The density of states near the Fermi level and work function given here for 10 films with (11-20) faces are results of PBE calculations carried out with GPAW. The crystal structures were relaxed with PBEsol before these calculations.

```
crystal	crystal structure	film	DOS within 0.2 eV of the Fermi level (states/eV per atom)	work function (eV)
Sr5Al3Ga5Cd2(11-20)	–	11 Å, Cd at the surface	0.7	3.650
TiVCN(11-20)	R3m	7.4 Å	0.6	3.717
TaNbCN(11-20)	R3m	9.4 Å	0.5	3.885
Mg3Zn2Bi5(11-20)	–	9 Å, Zn at the surface	0.3	3.940
Hf3Be2Sn5(11-20)	–	8 Å, Be at the surface	0.7	4.093
InPdSn2(11-20)	P-3m1	8.9 Å	0.5	4.342
FePd(11-20)	R-3m	4.0 Å	0.9	4.490
Si3C(11-20)	R3m	6.8 Å	0.3	4.763
AuPt(11-20)	WC type	5.6 Å	0.9	5.242
ZnSiP2(11-20)	R3m	5.7 Å	0.4	5.379
```

For these crystals, the density of states near the Fermi level shows no clear dependence on the work function.